We calculated the maximum atomic spin moment, degree of spin polarisation near the Fermi level and density of states near the Fermi level of 7 crystals that contain arsenic with LDA in SIESTA 5.4.2, and the table collects the results. A relaxation with PBE preceded these calculations and fixed the structures. The mean atomic mass is not a result of the calculations. It follows from the formula.

```
crystal	structure	mean atomic mass (u)	max. spin moment of an atom (μB)	degree of spin polarisation (%)	DOS within 0.2 eV of the Fermi level (states/eV per atom)
BaCo2As2	I4/mmm	81.0	0.4	15.88	0.89
CrCuAs	P-62m	63.5	3.7	34.94	0.47
MnNiAs	half-Heusler	62.9	3.7	99.52	0.28
Fe2As	P4/nmm	62.2	2.5	72.80	0.97
CrCoAs	P-62m	62.0	2.6	19.41	1.18
CrFeAs	P-62m	60.9	2.4	32.26	1.16
Mn2AlAs	P2_1	52.9	2.0	3.46	0.76
```

A larger maximum atomic spin moment tends to go with a higher degree of spin polarisation near the Fermi level in this table. For CrCuAs and Fe2As, the maximum atomic spin moment is 3.7 μB and 2.5 μB, and the degree of spin polarisation near the Fermi level is 34.94 % and 72.80 %. Here the crystal with the larger maximum atomic spin moment has the lower degree of spin polarisation near the Fermi level, against the tendency.